Calculations with PBE in VASP yield the band gap and formation energy of 6 crystals of 5 elements, which the table collects. Unlike the other columns, the mean atomic mass is taken from the formula, not from the calculations.

```
crystal                band gap (eV)  mean atomic mass (u)  formation energy (eV/atom)
Y3Al3InSbN8 (Pm)               1.432                  43.5                     −0.9207
BaSrCa2N2Cl2 (R3m)             1.510                  50.5                     −1.4405
Ba3Zn3As2TeO14 (P321)          2.355                  48.2                     −1.8685
AlGaIn4Sb3As3 (Cm)             0.000                  95.5                     −0.1753
Li4Mg2ZnCdAg8 (P2/m)           0.000                  69.8                     −0.2139
Zr2HfTiSi4O16 (C2)             2.403                  32.4                     −2.9853
```

With −0.1753 eV/atom, AlGaIn4Sb3As3 has the highest formation energy of all, while the formation energy of Zr2HfTiSi4O16, −2.9853 eV/atom, is the lowest in the table. A larger band gap is, for the most part, accompanied by a lower formation energy. Not all of the crystals considered here are known to be obtainable, since calculations of this kind cannot decide the question, and some exist only on paper.